For 15 crystals of three elements, the table gives the mean nearest-neighbour distance and density. These are calculated values, obtained with PBEsol in the unnamed code. Note that the mean atomic mass comes from the formula alone, not from the calculations.

| crystal | structure | mean nearest-neighbour distance (Å) | mean atomic mass (u) | density (g/cm³) |
|---|---|---|---|---|
| Ga4InP5 | R3m | 2.3676 | 55 | 4.3 |
| AlBAs2 | P3m1 | 2.2074 | 47 | 4.3 |
| Ti3SnO8 | Immm | 1.9560 | 33 | 5.0 |
| Ga4SbAs3 | Cm | 2.4750 | 78 | 5.4 |
| TiSnO3 | P4mm | 1.9485 | 43 | 5.5 |
| Ga2In5Sb7 | R3m | 2.7483 | 112 | 5.6 |
| NdSiO | R-3m | 2.3236 | 63 | 5.7 |
| LaYN2 | P4/mmm | 2.5323 | 64 | 6.5 |
| La3YN4 | Pm-3m | 2.5793 | 70 | 6.8 |
| LuIn3C3 | P6_3/mmc | 2.2886 | 79 | 8.4 |
| NiPd3Ge4 | Cc | 2.4397 | 84 | 9.1 |
| NiPd2Sn4 | Cm | 2.6730 | 107 | 9.2 |
| Cu3Ag3Sn2 | Pmm2 | 2.7459 | 94 | 9.7 |
| LaPt2Si2 | I4/mmm | 2.6101 | 117 | 10.8 |
| Cr2PtW | Ama2 | 2.4285 | 121 | 14.9 |

There is a tendency for the mean nearest-neighbour distance and the mean atomic mass to rise together, so a larger mean nearest-neighbour distance usually comes with a higher mean atomic mass. One exception is La3YN4, with a mean nearest-neighbour distance of 2.5793 Å and a mean atomic mass of 70 u, compared with Cr2PtW, with a mean nearest-neighbour distance of 2.4285 Å and a mean atomic mass of 121 u. Its mean nearest-neighbour distance is larger, but its mean atomic mass is lower. For La3YN4 and LaPt2Si2, the mean nearest-neighbour distance hardly differs (2.5793 Å against 2.6101 Å), whereas the mean atomic mass does (70 u against 117 u).